The table lists the formation energy, band gap and lattice parameter a of 7 crystals of space group P6_3/mmc, calculated with BEEF-vdW in VASP.

```
crystal  formation energy (eV/atom)  band gap (eV)  a (Å)
YCuO2                       -2.4866           2.69   3.56
YAgO2                       -2.3805           2.51   3.54
NaBeP                       -0.4750           1.60   3.68
NaBeAs                      -0.3775           1.43   3.84
NaBeSb                      -0.1479           1.02   4.18
NaBeBi                       0.0511           0.70   4.31
NiSi                         0.0259           0.00   4.00
```

Crystals with a larger band gap tend to have a lower formation energy. NaBeBi and NiSi are one exception to this tendency: NaBeBi has the larger band gap (0.70 eV against 0.00 eV), yet its formation energy is higher (0.0511 eV/atom against 0.0259 eV/atom). The 4 crystals that contain beryllium have a mean formation energy of -0.2373 eV/atom. The others have a mean formation energy of -1.6137 eV/atom. The formation energy grows steadily along NaBeP -0.4750 eV/atom, NaBeAs -0.3775 eV/atom, NaBeSb -0.1479 eV/atom, NaBeBi 0.0511 eV/atom, where one element moves down its group. NaBeBi has the highest formation energy in the set, 0.0511 eV/atom, while YCuO2 has the lowest formation energy, -2.4866 eV/atom.